The following 16 crystals of space group P3m1 that contain oxygen are shown with band gaps. The calculations used r2SCAN and were run in GPAW 26.7.0. Before these calculations, all crystal structures had been relaxed with PBEsol. The mean atomic mass needs no calculation. The formula alone fixes it.

| crystal | mean atomic mass (u) | band gap (eV) |
|---|---|---|
| Si3GeO8 | 24 | 5.48 |
| LaYO3 | 55 | 4.52 |
| LuScO3 | 54 | 4.05 |
| LaScO3 | 46 | 4.00 |
| La2LuYO6 | 64 | 3.86 |
| LaAlO3 | 43 | 3.05 |
| CaMgZnO3 | 30 | 2.32 |
| MgZn2O3 | 34 | 1.77 |
| Ba2NiPtO6 | 62 | 1.21 |
| MgZnGeO3 | 35 | 0.99 |
| MgZnCdO3 | 42 | 0.98 |
| MgZn2CdO4 | 41 | 0.92 |
| MgZnCd2O4 | 47 | 0.48 |
| VPbCO | 72 | 0.00 |
| MgZn2SnO4 | 42 | 0.00 |
| Ga2CO | 42 | 0.00 |

The mean band gap is 3.86 eV for the 4 crystals that contain lanthanum and 1.52 eV for the rest. No clear link between band gap and mean atomic mass appears in these data.